### Crystals of space group I4/mcm that contain selenium: lattice parameter a and minimum direct gap

For 14 crystals of space group I4/mcm that contain selenium, I calculated the lattice parameter a and minimum direct gap with r2SCAN in VASP. The results are in the table below.

```
crystal    a (Å)  minimum direct gap (eV)
InTlSe2   8.1724                     1.04
ScTlSe2   8.1419                     1.64
GaTlSe2   8.1307                     0.85
TlBiSe2   8.1117                     0.86
YTlSe2    8.0391                     1.86
AlGaSe2   7.8462                     0.40
GaSe      7.7924                     0.28
CdPbSe2   7.5712                     0.33
HgPbSe2   7.5598                     0.38
MgPbSe2   7.5522                     0.34
Tl3SeO4F  7.5471                     3.34
InAgSe2   7.5399                     0.31
Na3SeO4F  6.4687                     4.49
SrSe2     6.4615                     1.89
```

- The minimum direct gap is largest for Na3SeO4F and smallest for GaSe, at 4.49 eV and 0.28 eV.
- I see no clear relation between the minimum direct gap and the lattice parameter a in this table.
- Taking separately the 3 crystals that contain lead, I find a mean minimum direct gap of 0.35 eV, compared with 1.54 eV for the other crystals.